## The longitudinal speed of sound, effective hole mass and Poisson's ratio of crystals that contain lithium

For 10 crystals that contain lithium, the longitudinal speed of sound, effective hole mass and Poisson's ratio were calculated with r2SCAN using the unnamed plane-wave code, and the results are given in the following table.

| crystal | structure | longitudinal speed of sound (km/s) | hole mass (mₑ) | Poisson's ratio |
|---|---|---|---|---|
| Na2LiLu3Rh3Sb3 | Imm2 | 4.21 | 0.17 | 0.288 |
| NaLi2Lu3Rh3Sb3 | Imm2 | 4.30 | 0.21 | 0.284 |
| LiGa3As2Se2 | P-4m2 | 4.40 | 0.29 | 0.264 |
| LiInCo4Se8 | F-43m | 4.60 | 0.57 | 0.297 |
| LiAlCo4Se8 | F-43m | 4.90 | 0.76 | 0.284 |
| Li4Zn4As3P | P-43m | 5.35 | 0.19 | 0.190 |
| Li2ScInO4 | I-4m2 | 6.61 | 0.86 | 0.251 |
| NaLiAl2O4 | C222_1 | 7.53 | 2.67 | 0.281 |
| Li8GeO6 | P6_3cm | 7.65 | 2.36 | 0.217 |
| LiAlO2 | P4_12_12 | 8.12 | 2.53 | 0.270 |

A higher longitudinal speed of sound was usually found in the crystals whose effective hole mass was larger. One exception was LiGa3As2Se2, whose effective hole mass of 0.29 mₑ was larger than the 0.19 mₑ of Li4Zn4As3P, while its longitudinal speed of sound, 4.40 km/s, was lower than that of Li4Zn4As3P, 5.35 km/s. No crystal in the table exceeded NaLiAl2O4 in effective hole mass (2.67 mₑ), and none fell below Na2LiLu3Rh3Sb3 (0.17 mₑ).